All entries are calculated values: the bulk modulus and band gap of 9 crystals that contain phosphorus, computed with LDA using GPAW.

```
crystal,structure,bulk modulus (GPa),band gap (eV)
GaP,wurtzite,92.16,1.3
CsMg4As2P,P4/mmm,33.46,1.1
KSnP,P6_3mc,35.21,0.8
GaInP2,P3m1,79.78,0.6
MgNiP,half-Heusler,126.41,0.0
LaSc3P4,Pm-3m,93.92,0.0
InBPN,P3m1,145.55,0.0
Zr4PN3,Pm-3m,227.87,0.0
BaPd2P2,I4/mmm,113.97,0.0
```

Among these crystals, Zr4PN3 has the highest bulk modulus (227.87 GPa) and CsMg4As2P the lowest bulk modulus (33.46 GPa). Band gap and bulk modulus are negatively correlated in this set: crystals whose band gap is larger mostly have a lower bulk modulus. One exception concerns GaP and KSnP. The band gap is larger for GaP (1.3 eV) than for KSnP (0.8 eV), whereas the bulk modulus is higher for GaP (92.16 GPa) than for KSnP (35.21 GPa).